**Data for single layers that contain tellurium: energy above the bulk and mean nearest-neighbour distance**

For 8 single layers that contain tellurium, the energy above the bulk and mean nearest-neighbour distance were calculated with PBE+D3(BJ), using CP2K 2026.2. The values are given in the table below.

\begin{tabular}{lrr}
\hline
crystal & energy above the bulk (J/m²) & mean nearest-neighbour distance (Å) \\
\hline
BiSbTe3 & 0.48 & 3.07 \\
GaTlGe2Te2 & 0.35 & 2.62 \\
In3Te4 & 0.44 & 2.95 \\
Sb2Te2S & 0.67 & 2.92 \\
LaTe3 & 0.55 & 3.19 \\
GaSbTeSe2 & 0.48 & 2.77 \\
Sb4Te4SeS & 0.51 & 2.91 \\
BiTeCl & 0.35 & 2.99 \\
\hline
\end{tabular}

Taken together, the 4 crystals that contain antimony give a mean energy above the bulk of 0.54 J/m², the remaining ones a mean of 0.42 J/m². In this set of crystals, the mean nearest-neighbour distance shows no clear dependence on the energy above the bulk.